# Density, Fermi velocity, volume per atom and minimum optical phonon frequency for a set of crystals that contain tantalum

This entry records calculated density, Fermi velocity, volume per atom and minimum optical phonon frequency for 17 crystals that contain tantalum. All values were obtained with LDA as implemented in SIESTA.

\begin{tabular}{lrrrr}
\hline
crystal & density (g/cm³) & mean Fermi velocity (×10⁵ m/s) & volume per atom (Å³) & min. optical phonon at Γ (cm⁻¹) \\
\hline
HfTaC2 (P4/mmm) & 14.1 & 8.1 & 11.32 & 166.9 \\
Ta2N (CdI2 type) & 16.1 & 6.9 & 12.93 & 107.6 \\
TiTaSi2 (P-6m2) & 8.0 & 6.6 & 14.82 & 134.8 \\
TaAl2Cu (P4/mmm) & 8.8 & 6.6 & 14.09 & 141.1 \\
TaIr3 (Cu3Au type) & 21.9 & 6.3 & 14.33 & 134.1 \\
TaCuIr2 (P4/mmm) & 18.9 & 5.9 & 13.84 & 107.5 \\
Ta3Mo (P4/mmm) & 16.0 & 5.7 & 16.57 & 128.8 \\
TaNbSi2 (P4/mmm) & 8.4 & 5.5 & 16.27 & 45.9 \\
HfTaGe2 (P4/mmm) & 11.7 & 5.1 & 17.98 & 50.9 \\
TaNbGe2 (P4/mmm) & 10.0 & 5.1 & 17.35 & -44.5 \\
TaTe2 (R-3m) & 9.4 & 5.0 & 25.67 & 111.7 \\
TaWSi2 (P-6m2) & 11.7 & 4.8 & 14.89 & 129.8 \\
TaCo2Cu (P4/mmm) & 13.0 & 4.4 & 11.54 & 154.3 \\
Ta2C (CdI2 type) & 15.5 & 4.1 & 13.35 & 131.7 \\
TaCo2Ru (P4/mmm) & 13.6 & 3.4 & 12.23 & 142.8 \\
TaAl3 (I4/mmm) & 7.2 & 3.3 & 15.14 & 162.0 \\
TaO2 (CdI2 type) & 9.9 & 3.2 & 11.87 & 337.7 \\
\hline
\end{tabular}

- The highest minimum optical phonon frequency in the table belongs to TaO2, at 337.7 cm⁻¹. The lowest belongs to TaNbGe2, at −44.5 cm⁻¹.
- In most cases, a crystal with a larger volume per atom has a lower minimum optical phonon frequency.
- TaAl3 and Ta2N run against this tendency. TaAl3 has the larger volume per atom of the two (15.14 Å³ against 12.93 Å³), yet its minimum optical phonon frequency is higher (162.0 cm⁻¹ against 107.6 cm⁻¹).
- The same departure is seen for TaTe2 relative to TaNbSi2. Although TaTe2 has the larger volume per atom (25.67 Å³ against 16.27 Å³ for TaNbSi2), its minimum optical phonon frequency, 111.7 cm⁻¹, is higher than that of TaNbSi2, which is 45.9 cm⁻¹.

Where a phonon frequency appears with a minus sign in the table, it represents an imaginary mode. The structure in question is therefore not stable in this arrangement.